The following table presents the density, band gap and effective electron mass of 8 crystals that contain sulfur, as calculated with PBEsol using VASP 6.6.1.

```
crystal	density (g/cm³)	band gap (eV)	electron mass (mₑ)
NaBiS2 (I4_1/amd)	5.36	0.78	0.143
Zn4TeSe2S (Cm)	5.25	0.78	0.108
ZrHfSN2 (Cm)	7.95	0.87	0.577
Cd5PbSe3S3 (P3m1)	5.45	0.90	0.199
Sc2PbS4 (Pnma)	4.81	1.55	0.648
KLiS2 (P6_3/mmc)	2.03	1.61	0.749
Mg5CdSe4S2 (Cm)	3.37	2.36	0.197
Zn3Be2SeS4 (R3m)	3.94	2.71	0.216
```

- The table shows a tendency for the band gap to decrease as the density increases, such that crystals with a higher density mostly have a smaller band gap.
- One deviation concerns Cd5PbSe3S3 and Zn4TeSe2S. The density is higher for Cd5PbSe3S3, at 5.45 g/cm³ against 5.25 g/cm³, but the band gap of Cd5PbSe3S3, 0.90 eV, is larger than that of Zn4TeSe2S, 0.78 eV.
- In the comparison of Zn3Be2SeS4 with KLiS2, the expected relation is again not observed: Zn3Be2SeS4 shows the higher density (3.94 g/cm³ versus 2.03 g/cm³), and yet its band gap of 2.71 eV is larger than the value of 1.61 eV for KLiS2.